For 17 crystals of space group R3m that contain selenium, the density, mean nearest-neighbour distance, elastic constant C33 and maximum zone-centre phonon frequency without LO shift were obtained from Stillinger-Weber calculations carried out in LAMMPS 22 Jul 2025, and the results are compiled below.

```
crystal       density (g/cm³)  mean nearest-neighbour distance (Å)  C33 (GPa)  max. phonon at Γ, no LO shift (cm⁻¹)
Zn5Cd2SeS6                4.5                                2.376      131.4                                   457
Zn5TeSeS3                 4.7                                2.398      134.0                                   448
Zn3CdSe2S2                4.9                                2.404      126.7                                   448
Zn3Hg2Se2S3               6.2                                2.416      115.3                                   447
Cd5TeSeS3                 5.3                                2.564      106.3                                   367
Cd5Te2Se2S                5.7                                2.639       92.3                                   346
Hg5TeSeS3                 8.0                                2.576       91.5                                   340
Hg5Se4S                   8.2                                2.602       86.3                                   335
Zn4TeSe3                  5.3                                2.477      104.2                                   327
Zn4CdTeSe4                5.5                                2.500       95.1                                   326
Zn4CdTe2Se3               5.6                                2.519       95.5                                   320
Zn3Cd2Te3Se2              5.7                                2.573      100.8                                   300
ZnHg6Te6Se                7.9                                2.732       73.0                                   277
ZnHg7Te5Se3               7.9                                2.683       71.8                                   266
ZnCd4Te4Se                5.8                                2.696       78.3                                   264
Cd2TeSe                   5.8                                2.667       86.1                                   242
Hg2TeSe                   8.2                                2.677       72.7                                   206
```

A higher elastic constant C33 is generally accompanied by a higher maximum zone-centre phonon frequency without LO shift, although the trend is not strict. An exception is provided by Zn3Cd2Te3Se2 and Hg5TeSeS3: Zn3Cd2Te3Se2 has the higher elastic constant C33 (100.8 GPa against 91.5 GPa), yet its maximum zone-centre phonon frequency without LO shift is lower (300 cm⁻¹ against 340 cm⁻¹). With 457 cm⁻¹, the maximum zone-centre phonon frequency without LO shift of Zn5Cd2SeS6 is the highest in the set. The lowest maximum zone-centre phonon frequency without LO shift, 206 cm⁻¹, is calculated for Hg2TeSe. The series Zn5TeSeS3 448 cm⁻¹, Cd5TeSeS3 367 cm⁻¹, Hg5TeSeS3 340 cm⁻¹ shows the maximum zone-centre phonon frequency without LO shift falling at each step as one element is replaced by the next heavier member of its group.

It is not shown by such calculations that all of these crystals can be produced, and several are known only from theory.